The table below lists the band gap and maximum atomic spin moment of 7 sheets that contain manganese. I calculated all values with HSE06 in VASP. The geometries were fixed in advance by a relaxation with PBE, and these calculations used them as they were.

```
crystal    band gap (eV)  max. spin moment of an atom (μB)
MnF2                4.90                              4.66
MnCl2               4.75                              4.58
MnBr2               4.23                              4.57
MnI2                3.34                              4.54
MnPTe3              0.00                              4.37
Mn2SbPSe6           0.00                              4.24
Mn2BiPS6            0.00                              4.14
```

Crystals with a larger maximum atomic spin moment mostly have a larger band gap as well. If I take the 3 crystals that contain phosphorus, their band gaps average 0.00 eV. For the rest of the table the average is 4.30 eV.